Below are Poisson's ratio and longitudinal speed of sound of 7 crystals that contain hafnium. All values were calculated with PET-OMat-S using UPET 0.3.1.

```json
[
  {"crystal": "HfSi2GeSn2N8", "structure": "Pm", "Poisson's ratio": 0.36, "longitudinal speed of sound (km/s)": 6.34},
  {"crystal": "Hf3Co4Ni2Si6", "structure": "C2/m", "Poisson's ratio": 0.30, "longitudinal speed of sound (km/s)": 5.80},
  {"crystal": "Hf3NbFe8", "structure": "P3m1", "Poisson's ratio": 0.26, "longitudinal speed of sound (km/s)": 4.25},
  {"crystal": "HfTiSnN3", "structure": "I4mm", "Poisson's ratio": 0.25, "longitudinal speed of sound (km/s)": 5.51},
  {"crystal": "ZrHfTi2Si4", "structure": "P-1", "Poisson's ratio": 0.24, "longitudinal speed of sound (km/s)": 6.61},
  {"crystal": "HfTiCN", "structure": "Pm", "Poisson's ratio": 0.23, "longitudinal speed of sound (km/s)": 6.96},
  {"crystal": "Zr3Hf2C5", "structure": "R-3m", "Poisson's ratio": 0.21, "longitudinal speed of sound (km/s)": 7.02}
]
```

- A higher Poisson's ratio tends to go with a lower longitudinal speed of sound in this set.
- HfSi2GeSn2N8 and Hf3NbFe8 go against this: HfSi2GeSn2N8 has the higher Poisson's ratio (0.36 against 0.26), yet its longitudinal speed of sound is higher, 6.34 km/s against 4.25 km/s.
- Of all entries, HfSi2GeSn2N8 reaches the highest Poisson's ratio (0.36), while Zr3Hf2C5 has the lowest (0.21).